### Table of minimum direct gaps: crystals that contain calcium

This table holds the minimum direct gaps of 10 crystals that contain calcium, calculated with WC in Quantum ESPRESSO 7.5. Before these calculations I had relaxed all crystal structures with PBE. The mean atomic mass in the table is not a calculated result. It follows from the formula.

| crystal | mean atomic mass (u) | minimum direct gap (eV) |
|---|---|---|
| BaCaHf2O6 (Pmm2) | 63.04 | 3.85 |
| CaSn2PbO6 (Amm2) | 58.07 | 1.80 |
| CaTa2O6 (P4_2/mnm) | 55.33 | 2.58 |
| BaCaZr2O6 (P4mm) | 45.59 | 3.28 |
| BaCaZr2O6 (Amm2) | 45.59 | 3.54 |
| CaCu2O2 (I4_1/amd) | 39.83 | 1.49 |
| Ca2ZrSnO6 (P4/mmm) | 38.61 | 2.82 |
| BaCaTi2O6 (Imm2) | 36.91 | 2.48 |
| CaF2 (fluorite) | 26.02 | 7.24 |
| BaCaRe2H18 (P-3m1) | 25.82 | 3.44 |

Of all entries, CaF2 comes out with the largest minimum direct gap (7.24 eV). The smallest minimum direct gap is that of CaCu2O2, at 1.49 eV. The minimum direct gap and the mean atomic mass do not appear to be related in any clear way here.

Calculations of this kind leave open whether all these crystals can be made. Some of them exist only on paper.